## Net spin moments per atom of crystals of four elements

For 13 crystals of four elements, we calculated the net spin moments per atom with PW91, using FLEUR MaX-R8.1. The results are collected in the following table. All calculations start from structures relaxed beforehand with PBEsol. The mean atomic mass in the table is not a calculated result. It follows directly from the formula.

```json
[
  {"crystal": "CoCuPtMo9 (P4mm)", "mean atomic mass (u)": 98.43, "net moment per atom (μB)": 0.0},
  {"crystal": "CoAg4PdSn2 (Pm)", "mean atomic mass (u)": 104.28, "net moment per atom (μB)": 0.1},
  {"crystal": "MnFeW2Si4 (Pmm2)", "mean atomic mass (u)": 73.85, "net moment per atom (μB)": 0.2},
  {"crystal": "AlCoNiCu (I-4m2)", "mean atomic mass (u)": 52.04, "net moment per atom (μB)": 0.2},
  {"crystal": "V3Mn3SnPb (P-6m2)", "mean atomic mass (u)": 80.44, "net moment per atom (μB)": 0.3},
  {"crystal": "ZnCo3NiCu3 (P-6m2)", "mean atomic mass (u)": 61.44, "net moment per atom (μB)": 0.6},
  {"crystal": "Fe2CoPt2Ru3 (Pmm2)", "mean atomic mass (u)": 108.00, "net moment per atom (μB)": 0.7},
  {"crystal": "Co2Ni4PdPt (P2/m)", "mean atomic mass (u)": 81.77, "net moment per atom (μB)": 0.8},
  {"crystal": "MnAgPtSn (F-43m)", "mean atomic mass (u)": 119.15, "net moment per atom (μB)": 1.0},
  {"crystal": "Mn2FeNi12Pt (Pmmm)", "mean atomic mass (u)": 66.57, "net moment per atom (μB)": 1.0},
  {"crystal": "FeCoNi5Pd (P4/mmm)", "mean atomic mass (u)": 64.33, "net moment per atom (μB)": 1.0},
  {"crystal": "Mn3GaCo3Ge (P4mm)", "mean atomic mass (u)": 60.50, "net moment per atom (μB)": 1.2},
  {"crystal": "FeCo3Ni3Pt (P-4m2)", "mean atomic mass (u)": 75.48, "net moment per atom (μB)": 1.2}
]
```

If you sort the crystals by net spin moment per atom, the mean atomic mass does not rise or fall in any clear pattern. Among the entries, 3 crystals contain copper. Their net spin moment per atom averages 0.3 μB, and that of the other crystals 0.8 μB.